### Formation energy, band gap, effective hole mass and mean nearest-neighbour distance of crystals of space group Cm that contain arsenic, calculated values

The table below gives the formation energy, band gap, effective hole mass and mean nearest-neighbour distance of 12 crystals of space group Cm that contain arsenic, all calculated with PBEsol in VASP.

| crystal | formation energy (eV/atom) | band gap (eV) | hole mass (mₑ) | mean nearest-neighbour distance (Å) |
|---|---|---|---|---|
| In5AsP4 | −0.20 | 0.341 | 0.1 | 2.5536 |
| Ga5As4P | −0.33 | 0.675 | 0.1 | 2.4134 |
| AlGa3InAs3P2 | −0.33 | 0.883 | 0.1 | 2.4086 |
| Mg6SbAs3 | −0.53 | 0.590 | 0.1 | 2.6770 |
| AlGa2In2As2P3 | −0.31 | 0.837 | 0.2 | 2.4185 |
| Al2Ga2SbAs2P | −0.29 | 0.493 | 0.2 | 2.4332 |
| Ga4AsP3 | −0.38 | 1.327 | 0.2 | 2.3611 |
| AlGa4AsP4 | −0.41 | 1.392 | 0.2 | 2.3634 |
| GaB4As5 | 0.01 | 0.433 | 0.2 | 2.1053 |
| Al3Ga3AsP5 | −0.46 | 1.324 | 0.3 | 2.3677 |
| Al2GaInAs2P2 | −0.36 | 0.837 | 0.3 | 2.4267 |
| Sc4AsN3 | −1.49 | 0.983 | 0.9 | 2.1531 |

In most cases, the crystal with the higher formation energy has the smaller band gap. AlGa3InAs3P2 and Mg6SbAs3 go against this. The formation energy of AlGa3InAs3P2 is higher (−0.33 eV/atom against −0.53 eV/atom), but its band gap is larger (0.883 eV against 0.590 eV). The band gap is largest for AlGa4AsP4 (1.392 eV) and smallest for In5AsP4 (0.341 eV). Some of these crystals exist only on paper, and calculations like these do not tell whether all of them can be made.